Calculated values of electron affinity, ionisation energy and band gap are tabulated for 8 films that contain hafnium. The method is PBE and the program CP2K 2026.2. All structures were first relaxed using PBEsol.

```
crystal          crystal structure    film  electron affinity (eV)  ionisation energy (eV)  band gap (eV)
HfGeO4(100)                   Cmmm   9.7 Å                    7.19                     7.8           0.63
HfSnO4(010)                   Cmmm  13.6 Å                    5.87                     7.5           1.66
ZrHfSe4(100)                 I-4m2  10.5 Å                    5.36                     5.8           0.48
HfCdAs2O8(100)               I-4m2  10.3 Å                    4.84                     7.4           2.57
HfSe2(001)                  P2_1/c   9.7 Å                    4.24                     5.2           1.00
ZrHfO4(010)                     Pc  15.7 Å                    3.64                     7.4           3.80
Li2HfO3(010)                  C2/c   4.5 Å                    2.63                     4.8           2.19
CaHfO2F2(11-20)                R3m   7.4 Å                    1.36                     5.6           4.25
```

Crystals with a larger electron affinity mostly have a higher ionisation energy as well. ZrHfSe4(100) and ZrHfO4(010) go against this: ZrHfSe4(100) has the larger electron affinity (5.36 eV against 3.64 eV), yet its ionisation energy is lower (5.8 eV against 7.4 eV). The highest ionisation energy belongs to HfGeO4(100) (7.8 eV) and the lowest to Li2HfO3(010) (4.8 eV).